Below are 7 crystals of space group P3m1. For each one the table gives the effective electron mass, effective hole mass and volume per atom, as calculated with PBE in VASP 6.6.1.

```
crystal       electron mass (mₑ)  hole mass (mₑ)  volume per atom (Å³)
Mg2Cd2HgTe5                 0.06             0.1                 35.71
Cd8TeSe3S4                  0.08             0.2                 28.65
Al2GaInAs2P2                0.10             0.3                 23.57
CsAu3SbCl                   0.21             0.3                 35.73
Al5GaP6                     0.34             0.3                 20.86
HfSnC2                      0.54             0.4                 16.20
ScAl4BN6                    1.37             0.9                 10.53
```

Of all entries, CsAu3SbCl has the largest volume per atom at 35.73 Å³, and ScAl4BN6 has the smallest volume per atom at 10.53 Å³. A larger effective electron mass mostly comes with a smaller volume per atom in this table, though not in every case.

Exceptions exist. For CsAu3SbCl, the effective electron mass is 0.21 mₑ and the volume per atom 35.73 Å³, for Cd8TeSe3S4 they are 0.08 mₑ and 28.65 Å³, so the effective electron mass of CsAu3SbCl is larger while its volume per atom is larger. On average, the volume per atom is 18.32 Å³ for the 3 crystals that contain aluminium, and 29.07 Å³ for the others.